## Computed minimum direct gaps of crystals that contain scandium

The table holds calculated minimum direct gaps. It covers 8 crystals that contain scandium. The method is PBEsol, and the program is SIESTA 5.4.2. The crystal structures were relaxed with LDA before these calculations. The mean atomic mass follows directly from the formula of each crystal.

| crystal | structure | mean atomic mass (u) | minimum direct gap (eV) |
|---|---|---|---|
| KScO2 | R-3m | 29.01 | 4.1 |
| ScInO3 | R-3 | 41.55 | 3.6 |
| LaYSc2O6 | P-3m1 | 41.37 | 3.3 |
| Lu2ScGaO6 | P-6m2 | 56.06 | 2.9 |
| La2ScAlO6 | P4/mmm | 44.58 | 2.9 |
| Y2ScInN4 | R-3m | 49.20 | 1.4 |
| ScInN2 | P3m1 | 46.95 | 1.2 |
| ScInSe2 | I4/mcm | 79.43 | 0.4 |

The minimum direct gap ranges from 0.4 eV for ScInSe2 to 4.1 eV for KScO2. Crystals with a larger minimum direct gap mostly have a lower mean atomic mass. Lu2ScGaO6 and ScInN2 run against this tendency. The minimum direct gap of Lu2ScGaO6 is larger, at 2.9 eV against 1.2 eV. Yet its mean atomic mass is higher, at 56.06 u against 46.95 u.